## Density and mean nearest-neighbour distance across crystals of two elements

The table lists the density and mean nearest-neighbour distance of 12 crystals of two elements, which we calculate with MACE-MPA-0 in MACE. The calculations do not produce the mean atomic mass, which follows from the chemical formula.

| crystal | structure | density (g/cm³) | mean atomic mass (u) | mean nearest-neighbour distance (Å) |
|---|---|---|---|---|
| PbTe | CsCl type | 8.7 | 167 | 3.4638 |
| ErAs | rock salt | 8.4 | 121 | 2.8864 |
| TiZn | R-3m | 5.8 | 57 | 2.8139 |
| W5Te8 | C2/m | 10.3 | 149 | 2.7201 |
| RhRu7 | Amm2 | 12.1 | 101 | 2.6532 |
| PtTe | P4_2/mmc | 9.8 | 161 | 2.6418 |
| AlRu7 | P-6m2 | 11.0 | 92 | 2.6389 |
| CoTc | P4/mmm | 10.4 | 78 | 2.5979 |
| TiCo2 | P6_3/mmc | 7.3 | 55 | 2.4863 |
| Fe7Co | C2/m | 7.9 | 56 | 2.4791 |
| MnFe | P4/mmm | 8.5 | 55 | 2.4646 |
| In2O3 | Pbca | 7.1 | 56 | 2.1536 |

With 3.4638 Å, PbTe tops the table in mean nearest-neighbour distance, and In2O3 comes last with 2.1536 Å. A higher mean atomic mass largely goes together with a larger mean nearest-neighbour distance, though not for every pair of crystals. PtTe departs from this trend: its mean atomic mass is higher than that of TiZn (161 u against 57 u), yet its mean nearest-neighbour distance is smaller (2.6418 Å against 2.8139 Å). In2O3 and TiCo2 form a further counterexample. Although In2O3 has the higher mean atomic mass (56 u versus 55 u), it has a smaller mean nearest-neighbour distance, with 2.1536 Å against 2.4863 Å for TiCo2. TiZn and In2O3 have nearly the same mean atomic mass (57 u and 56 u), but their mean nearest-neighbour distance differs clearly (2.8139 Å against 2.1536 Å).